For 8 crystals of space group Pm, the density and volume per atom were calculated with PBE, using VASP 6.6.1. The results are given in the table below. Unlike the other columns, the mean atomic mass is not calculated but taken from the formula.

```
crystal,mean atomic mass (u),density (g/cm³),volume per atom (Å³)
Al3GaIn4As2P6,59.10,4.05,24.2
Re3MoSb2S4,102.63,9.03,18.9
Na2H2IN,31.48,2.97,17.6
Ti3NiSi4,39.33,4.59,14.2
HfWO5,63.19,7.47,14.0
ZnBe2Al2Ni,32.68,4.08,13.3
MgZn7O8,38.12,5.11,12.4
ZrHfTi2Mo2N6,53.45,8.34,10.6
```

The density ranges from 2.97 g/cm³ for Na2H2IN to 9.03 g/cm³ for Re3MoSb2S4. As a general tendency, the density is higher where the mean atomic mass is higher. An exception is found in Al3GaIn4As2P6 and MgZn7O8: although the mean atomic mass of Al3GaIn4As2P6 is higher (59.10 u against 38.12 u), its density is lower than that of MgZn7O8 (4.05 g/cm³ against 5.11 g/cm³). The heavier atoms of Al3GaIn4As2P6 would by themselves raise its density. Its volume per atom, however, is 24.2 Å³, against 12.4 Å³ for MgZn7O8, and this is what makes Al3GaIn4As2P6 the less dense of the two.